Calculations with HISS in the unnamed code gave the band gaps of 15 crystals that contain zinc. The table below shows the results. The calculations used structures relaxed beforehand with r2SCAN. The column for mean atomic mass is taken from the formula of each crystal. It is not a calculated result.

| crystal | mean atomic mass (u) | band gap (eV) |
|---|---|---|
| ZnSnO3 (R-3) | 46.42 | 4.42 |
| Zn3CdS4 (P-43m) | 54.60 | 3.46 |
| Zn3BeSe4 (P-43m) | 65.13 | 3.45 |
| Mg3ZnTe4 (P-43m) | 81.09 | 3.12 |
| CdZnS2 (P3m1) | 60.48 | 2.83 |
| ZnP2 (Pna2_1) | 42.44 | 2.48 |
| Zn4Te3Se (P-4m2) | 90.41 | 2.46 |
| MgZn2N2 (P-3m1) | 36.62 | 2.23 |
| ZnCdTe2 (P3m1) | 108.25 | 2.00 |
| ZnCdO2 (P3m1) | 52.45 | 1.61 |
| ZnMoN2 (P6_3/mmc) | 47.34 | 1.29 |
| ZnPb2Te2Se (I4/mmm) | 135.66 | 0.61 |
| ZnMoN2 (P-3m1) | 47.34 | 0.00 |
| ZnTe (rock salt) | 96.49 | 0.00 |
| ZnMoN2 (P-6m2) | 47.34 | 0.00 |

No clear link between the mean atomic mass and the band gap appears in these data. The mean atomic mass is almost equal for ZnSnO3 (46.42 u) and ZnMoN2 (P-6m2) (47.34 u). The band gap is not: 4.42 eV against 0.00 eV. The 3 crystals that contain molybdenum have a mean band gap of 0.43 eV. The others have a mean of 2.39 eV.